## Crystals that contain barium: transverse speed of sound, density, Poisson's ratio and volume per atom

Using PET-MAD-S 1.6 in UPET 0.3.1, we calculated the transverse speed of sound, density, Poisson's ratio and volume per atom of 8 crystals that contain barium, and the results are listed below.

| crystal | structure | transverse speed of sound (km/s) | density (g/cm³) | Poisson's ratio | volume per atom (Å³) |
|---|---|---|---|---|---|
| BaSrBi | I4/mmm | 1.79 | 5.8 | 0.1891 | 41.379 |
| BaSeS | Cc | 1.69 | 4.3 | 0.3366 | 31.768 |
| Ba2HI2F | P2_1/m | 1.73 | 5.2 | 0.2598 | 29.099 |
| BaAsH | R3m | 2.07 | 4.5 | 0.2562 | 26.004 |
| BaPH | R3m | 2.38 | 3.8 | 0.2485 | 24.472 |
| Ba2TaBiO6 | Fm-3m | 2.78 | 8.0 | 0.2966 | 15.886 |
| BaSrHf2O6 | P4/mmm | 3.64 | 7.9 | 0.2367 | 14.246 |
| BaLiH3 | cubic perovskite | 3.30 | 3.9 | 0.0733 | 12.689 |

A larger volume per atom mostly comes with a lower transverse speed of sound in this table, though not in every case. Exceptions exist. For BaSrBi, the volume per atom is 41.379 Å³ and the transverse speed of sound 1.79 km/s, for BaSeS they are 31.768 Å³ and 1.69 km/s, so the volume per atom of BaSrBi is larger while its transverse speed of sound is higher. For transverse speed of sound, the extremes are BaSrHf2O6 (3.64 km/s), with the highest value, and BaSeS (1.69 km/s), with the lowest value.